**Calculated Poisson's ratio, elastic constant C11 and elastic constant C12 for crystals that contain silicon**

Here we have 16 crystals that contain silicon, and for each of them the Poisson's ratio, elastic constant C11 and elastic constant C12 as calculated with r2SCAN. The calculations were run in VASP.

| crystal | structure | Poisson's ratio | C11 (GPa) | C12 (GPa) |
|---|---|---|---|---|
| IrSi2 | fluorite | 0.44 | 217.1 | 189 |
| AuSi | NiAs type | 0.42 | 149.6 | 108 |
| NiSi | P2_13 | 0.39 | 233.3 | 187 |
| Au2HgSiTe4 | I-42m | 0.36 | 66.2 | 44 |
| CdCuAgSiSe4 | I-4 | 0.35 | 81.3 | 55 |
| Nb3Si | Pm-3n | 0.33 | 320.8 | 124 |
| CoSi | CsCl type | 0.33 | 312.0 | 173 |
| ZrTaSi2 | P4/mmm | 0.30 | 218.9 | 151 |
| TaSi | rock salt | 0.30 | 407.0 | 51 |
| RuSi | P2_13 | 0.28 | 321.8 | 173 |
| Ga2SiS | I-42d | 0.25 | 102.0 | 54 |
| Si5C | P3m1 | 0.23 | 189.7 | 55 |
| Si13Sn | R3 | 0.21 | 185.3 | 49 |
| Si13Ge | R3 | 0.21 | 195.4 | 51 |
| Ca6SiBiN2 | Fm-3m | 0.19 | 122.5 | 30 |
| Mg2Si | antifluorite | 0.16 | 129.6 | 24 |

There is a tendency here: where the elastic constant C12 is higher, the Poisson's ratio is mostly higher as well. RuSi does not fit this tendency: its elastic constant C12 is higher than that of Au2HgSiTe4 (173 GPa against 44 GPa), yet its Poisson's ratio is lower (0.28 against 0.36). A second exception concerns CoSi and AuSi. CoSi has the higher elastic constant C12, 173 GPa against 108 GPa, yet its Poisson's ratio is lower than that of AuSi, 0.33 against 0.42. These results say nothing about whether every crystal here can be made, and some of them exist only on paper.